## Calculated defect formation energy and outward shift of the neighbours for oxygen vacancies

Here we look at 11 oxygen vacancies. Their defect formation energy and outward shift of the neighbours were calculated with SevenNet-0 in SevenNet 0.13.0 and are given in the table.

| crystal | crystal structure | defect | defect formation energy (eV) | mean outward shift of neighbours (Å) |
|---|---|---|---|---|
| ZnCdO2 | P3m1 | O vacancy (next to 4 Zn), cell of 31 atoms | 3.86 | 0.256 |
| Zn2Al3GaO8 | Cm | O vacancy (site 4 of 8), cell of 27 atoms | 3.99 | −0.088 |
| BaZrO3 | P4/mmm | O vacancy (site 2 of 2), +1.5% biaxial strain in the (001) plane, cell of 29 atoms | 6.28 | 0.044 |
| ZrHfO4 | P-4m2 | O vacancy (next to 2 Zr), cell of 23 atoms | 6.19 | −0.073 |
| Ta2O5 | Cmmm | O vacancy (site 1 of 3), cell of 27 atoms | 5.11 | 0.069 |
| LaYNb2O8 | C2 | O vacancy (site 1 of 4), cell of 23 atoms | 6.04 | 0.030 |
| Hf3NbO8 | I-42m | O vacancy (4-fold site), cell of 23 atoms | 5.14 | −0.156 |
| GeSn3O8 | C2/m | O vacancy (site 1 of 3), cell of 35 atoms | 4.03 | 0.083 |
| ScZn3AlO6 | R3m | O vacancy (site 2 of 6), cell of 32 atoms | 4.50 | −0.229 |
| SnSiO4 | Cmmm | O vacancy (3-fold site), −1% biaxial strain in the (001) plane, cell of 23 atoms | 4.50 | 0.079 |
| MgTa2O6 | P4_2/mnm | O vacancy (site 2 of 2), cell of 35 atoms | 5.80 | 0.213 |

For these crystals, the outward shift of the neighbours and the defect formation energy seem to vary independently of each other. Among the crystals that contain zinc, 3 in all, the mean defect formation energy is 4.12 eV, while the remaining crystals average 5.39 eV.